Crystals of space group P312: lattice parameter a, bulk modulus and shear modulus

This table holds lattice parameter a, bulk modulus and shear modulus of 12 crystals of space group P312. None of it is measured. I calculated everything with SevenNet-l3i5 in SevenNet.

```json
[
  {"crystal": "AlGaCu2O4", "a (Å)": 5.0973, "bulk modulus (GPa)": 159, "shear modulus (GPa)": 62.61},
  {"crystal": "Pb2SbAs3O12", "a (Å)": 5.0808, "bulk modulus (GPa)": 103, "shear modulus (GPa)": 47.61},
  {"crystal": "Zr3Hf3O2", "a (Å)": 5.6342, "bulk modulus (GPa)": 142, "shear modulus (GPa)": 46.63},
  {"crystal": "PbSbAsO6", "a (Å)": 5.1878, "bulk modulus (GPa)": 99, "shear modulus (GPa)": 44.89},
  {"crystal": "SrMnTeO6", "a (Å)": 5.1465, "bulk modulus (GPa)": 88, "shear modulus (GPa)": 41.66},
  {"crystal": "CrAl10W", "a (Å)": 4.8875, "bulk modulus (GPa)": 117, "shear modulus (GPa)": 38.26},
  {"crystal": "SrBiSbO6", "a (Å)": 5.5104, "bulk modulus (GPa)": 78, "shear modulus (GPa)": 36.56},
  {"crystal": "LiNiBrO6", "a (Å)": 4.8250, "bulk modulus (GPa)": 59, "shear modulus (GPa)": 23.37},
  {"crystal": "BaNaVF6", "a (Å)": 5.7271, "bulk modulus (GPa)": 45, "shear modulus (GPa)": 17.01},
  {"crystal": "MnCdTe2", "a (Å)": 7.3882, "bulk modulus (GPa)": 46, "shear modulus (GPa)": 10.24},
  {"crystal": "MnZnTe2", "a (Å)": 7.1657, "bulk modulus (GPa)": 45, "shear modulus (GPa)": 9.48},
  {"crystal": "Mn3ZnCd2Te6", "a (Å)": 7.3304, "bulk modulus (GPa)": 46, "shear modulus (GPa)": 7.02}
]
```

Crystals with a higher bulk modulus mostly have a higher shear modulus too. One exception: CrAl10W has a higher bulk modulus than PbSbAsO6, 117 GPa against 99 GPa, but its shear modulus is lower, 38.26 GPa against 44.89 GPa. Mn3ZnCd2Te6 and BaNaVF6 break the tendency too. Mn3ZnCd2Te6 has the higher bulk modulus (46 GPa against 45 GPa), yet its shear modulus is lower (7.02 GPa against 17.01 GPa).